This table gives the density and elastic constant C11 of 10 crystals that contain silicon. The values are results of calculations with HSE06 in VASP 6.6.1.

| crystal | density (g/cm³) | C11 (GPa) |
|---|---|---|
| ZrSiO4 (I4_1/amd) | 4.7 | 420.20 |
| ZrHfSiGeO8 (I-4m2) | 6.2 | 407.66 |
| NbCoSi (half-Heusler) | 7.0 | 386.57 |
| ZrSiGeSnO8 (I-4m2) | 5.4 | 366.52 |
| TaIrSi (half-Heusler) | 13.0 | 337.58 |
| SiGe (P6_3mc) | 3.9 | 179.49 |
| SiSn (P6_3mc) | 4.5 | 129.73 |
| Ga2SiS (I-42d) | 3.8 | 106.53 |
| SiO2 (I-42d) | 2.1 | 95.22 |
| Ga2SiSe (I-42d) | 4.4 | 94.04 |

At the top of the range lies TaIrSi, with a density of 13.0 g/cm³. At the bottom lies SiO2, with 2.1 g/cm³. On the whole, the density is higher where the elastic constant C11 is higher. This is a tendency, not a law. Compare ZrSiO4 and TaIrSi. The elastic constant C11 of ZrSiO4 is higher, at 420.20 GPa against 337.58 GPa. Yet its density is lower: 4.7 g/cm³ against 13.0 g/cm³. The same holds for Ga2SiS and Ga2SiSe. The elastic constant C11 of Ga2SiS is 106.53 GPa, and that of Ga2SiSe is 94.04 GPa. Thus Ga2SiS has the higher elastic constant C11. Its density of 3.8 g/cm³ is nevertheless lower than the 4.4 g/cm³ of Ga2SiSe.